The table below lists the mean nearest-neighbour distances of 10 crystals of two elements, calculated with CHGNet 0.3.0 in the chgnet package. The mean atomic mass in the table is not a calculated result but follows directly from the chemical formula.

```
crystal               mean nearest-neighbour distance (Å)  mean atomic mass (u)
TaW2 (Fmmm)                                        2.7436                   183
Li2O (antifluorite)                                2.0132                    10
InN (zinc blende)                                  2.1871                    64
Fe7Ge4 (P-6m2)                                     2.3949                    62
Li2S (antifluorite)                                2.4686                    15
Li2Se (antifluorite)                               2.5972                    31
TiPt8 (I4/mmm)                                     2.7660                   179
TiAu (CsCl type)                                   2.8236                   122
TiO2 (Pbca)                                        1.8922                    27
MnF2 (rutile)                                      2.1425                    31
```

There is a broad tendency for a higher mean atomic mass to go with a larger mean nearest-neighbour distance. InN and Li2Se go against this tendency. InN has the higher mean atomic mass (64 u against 31 u), yet its mean nearest-neighbour distance is smaller (2.1871 Å against 2.5972 Å). The mean nearest-neighbour distance increases at each step along Li2O 2.0132 Å, Li2S 2.4686 Å, Li2Se 2.5972 Å, in which a single element is replaced by the next one down its group. Of the crystals listed, TiAu has the largest mean nearest-neighbour distance (2.8236 Å) and TiO2 the smallest (1.8922 Å).